## Gap between filled and empty levels and substitution energy of zinc-doped crystals: calculated values

The table below lists the gap between filled and empty levels and substitution energy of 9 zinc-doped crystals, as they were calculated with HSE06 in the unnamed plane-wave code.

```
crystal	crystal structure	defect	gap between filled and empty levels (eV)	substitution energy (eV)
Cu2HgSiTe4	I-42m	Zn-doped, cell of 40 atoms	0.96	-0.6
SiO2	P4_12_12	Zn-doped, cell of 24 atoms	0.71	10.3
In2Si2O7	C2/m	Zn-doped, cell of 33 atoms	1.15	3.3
GeO2	P3_121	Zn-doped, cell of 27 atoms	1.73	6.1
Ge	P4_32_12	Zn-doped, cell of 48 atoms	0.14	1.5
BaSi2	Pnma	Zn-doped, cell of 48 atoms	1.01	1.2
CdGeAs2	I-42d	Zn-doped, cell of 40 atoms	0.48	-0.2
AlAgO2	Pna2_1	Zn-doped, cell of 32 atoms	0.61	6.5
CaF2	fluorite	Zn-doped, cell of 24 atoms	8.61	5.3
```

The gap between filled and empty levels ranged from 0.14 eV for Zn-doped Ge to 8.61 eV for Zn-doped CaF2. In this table, knowing the gap between filled and empty levels of a crystal said little about its substitution energy.

The defect energies referred to neutral defects and to atoms exchanged with the pure elements.